Calculated values only: effective hole mass, mean nearest-neighbour distance and minimum direct gap of 9 crystals that contain aluminium, obtained with VASP at the PBE level. Unlike the other columns, the mean atomic mass needs no calculation, only the formula.

| crystal | structure | hole mass (mₑ) | mean nearest-neighbour distance (Å) | minimum direct gap (eV) | mean atomic mass (u) |
|---|---|---|---|---|---|
| Al3BAs4 | Cm | 0.197 | 2.297 | 0.306 | 48.93 |
| Al5P4N | Imm2 | 0.440 | 2.198 | 0.613 | 27.28 |
| AlGa2P3 | C222 | 0.252 | 2.381 | 1.711 | 43.23 |
| ZnAl2P2I2 | C2 | 0.739 | 2.435 | 1.595 | 62.16 |
| LaZrAlPbO6 | F-43m | 0.907 | 2.111 | 3.164 | 56.03 |
| Al3Ga2N5 | R-3m | 1.221 | 2.067 | 2.643 | 29.04 |
| NaAlAsI | Fmmm | 1.109 | 2.771 | 1.347 | 62.95 |
| MgAlGaO4 | Imma | 1.691 | 1.957 | 3.748 | 26.43 |
| Al5InSb5As | Cm | 0.129 | 2.644 | 0.504 | 77.79 |

Of all entries, MgAlGaO4 has the largest effective hole mass (1.691 mₑ) and Al5InSb5As the smallest (0.129 mₑ). A larger effective hole mass tends to come with a larger minimum direct gap in this set. NaAlAsI and AlGa2P3 go against this: NaAlAsI has the larger effective hole mass (1.109 mₑ against 0.252 mₑ), yet its minimum direct gap is smaller, 1.347 eV against 1.711 eV. Mean effective hole mass: 1.055 mₑ for the 3 crystals that contain gallium, 0.587 mₑ for all others.